This table lists the density and mean nearest-neighbour distance of 10 crystals of space group I-42m, calculated with SevenNet-0 in SevenNet 0.13.0. No calculation is needed for the mean atomic mass, since the formula fixes it.

| crystal | density (g/cm³) | mean atomic mass (u) | mean nearest-neighbour distance (Å) |
|---|---|---|---|
| Li2CdSnS4 | 3.3 | 46.7 | 2.453 |
| Zn2GaAgS4 | 4.3 | 54.6 | 2.356 |
| Si3Ge4Sn | 4.4 | 61.7 | 2.453 |
| FeAg2SnS4 | 4.7 | 64.8 | 2.375 |
| KAg2AsO4 | 5.0 | 49.2 | 2.049 |
| CaAg2SiO4 | 5.2 | 43.5 | 1.925 |
| BaZrAl2O6 | 5.7 | 37.9 | 2.041 |
| ScAl2BiO6 | 6.5 | 40.4 | 1.977 |
| GaInTl2Se4 | 6.5 | 113.6 | 2.722 |
| Hf3TiO8 | 8.9 | 59.3 | 1.986 |

At 2.722 Å, the mean nearest-neighbour distance of GaInTl2Se4 is the largest mean nearest-neighbour distance here. The smallest mean nearest-neighbour distance is that of CaAg2SiO4, at 1.925 Å. There is a general tendency here: the mean nearest-neighbour distance is mostly larger where the mean atomic mass is higher. Hf3TiO8 and Li2CdSnS4 go against the trend. With 59.3 u against 46.7 u, Hf3TiO8 has the higher mean atomic mass, yet its mean nearest-neighbour distance of 1.986 Å is smaller than the 2.453 Å of Li2CdSnS4.